Data brief: shear modulus, Poisson's ratio and Grüneisen parameter of crystals that contain strontium

Using PET-OMAD-S in UPET 0.3.1, the shear modulus, Poisson's ratio and Grüneisen parameter were calculated for 13 crystals that contain strontium, and the results are tabulated below.

| crystal | structure | shear modulus (GPa) | Poisson's ratio | Grüneisen parameter at 300 K |
|---|---|---|---|---|
| Sr6SnPbO2 | Fm-3m | 36.2 | 0.1870 | 1.645 |
| Sr2Bi | I4/mmm | 19.9 | 0.1934 | 1.137 |
| SrAlGeH | P3m1 | 37.6 | 0.2016 | 1.466 |
| Sr3CaO4 | Pm-3m | 61.2 | 0.2321 | 2.297 |
| SrFe2P2 | I4/mmm | 57.6 | 0.2362 | 1.184 |
| Sr2TeSe | P4/mmm | 22.9 | 0.2364 | 1.272 |
| SrCa3Se4 | Pm-3m | 31.1 | 0.2418 | 1.588 |
| SrHBr | P4/nmm | 22.2 | 0.2431 | 1.637 |
| Sr4Se3S | Pm-3m | 28.6 | 0.2505 | 1.587 |
| Sr2TeS | P4/mmm | 26.3 | 0.2565 | 1.993 |
| SrAg | P4/mmm | 16.8 | 0.2700 | 1.629 |
| SrF2 | fluorite | 35.5 | 0.2934 | 1.760 |
| SrCaW2O8 | I-4 | 31.5 | 0.3164 | 1.183 |

The largest Grüneisen parameter belongs to Sr3CaO4 and the smallest Grüneisen parameter to Sr2Bi. Sorting by shear modulus does not bring the Grüneisen parameter into any clear order. Whether each of these crystals can actually be made is not settled by such calculations. Some are known only on paper.